**Overview of net spin moment per atom, volume per atom and formation energy in crystals of space group C222**

We ran PBE calculations in VASP for 12 crystals of space group C222, and the table shows the resulting net spin moment per atom, volume per atom and formation energy. Unlike the other columns, the mean atomic mass is worked out from the formula alone.

\begin{tabular}{lrrrr}
\hline
crystal & mean atomic mass (u) & net moment per atom (μB) & volume per atom (Å³) & formation energy (eV/atom) \\
\hline
MgFeNi2B2 & 36.5 & 0.1 & 10.2 & -0.28 \\
TaNbV2O8 & 42.0 & 0.3 & 12.4 & -2.55 \\
ZrHfV2O8 & 41.6 & 0.2 & 12.7 & -2.86 \\
ZrHfMo2O8 & 49.1 & 0.3 & 13.7 & -2.57 \\
Nb2MnSi6 & 45.5 & 0.1 & 13.8 & -0.43 \\
TiCr2Ge6 & 65.3 & 0.2 & 14.9 & -0.07 \\
Nb8ZnCo3 & 82.1 & 0.0 & 16.1 & -0.09 \\
Zr6Hf2Co3Ni & 95.0 & 0.0 & 18.2 & -0.29 \\
La2Mn3Ag9 & 101.0 & 0.3 & 20.1 & -0.03 \\
K2Ni3SiAs4 & 58.2 & 0.0 & 20.5 & -0.32 \\
Cs2Mn3GeP4 & 62.7 & 0.5 & 23.5 & -0.37 \\
Cs2Zn3CrP4 & 63.8 & 0.0 & 24.5 & -0.38 \\
\hline
\end{tabular}

At the upper end of the volume per atom range is Cs2Zn3CrP4, with 24.5 Å³. At the lower end is MgFeNi2B2, with 10.2 Å³. As a rule of thumb for this set, the larger the volume per atom, the higher the mean atomic mass, with some exceptions. The trend does not hold for K2Ni3SiAs4 and TiCr2Ge6. K2Ni3SiAs4 has a larger volume per atom than TiCr2Ge6 (20.5 Å³ and 14.9 Å³). Its mean atomic mass of 58.2 u is still lower than the 65.3 u of TiCr2Ge6.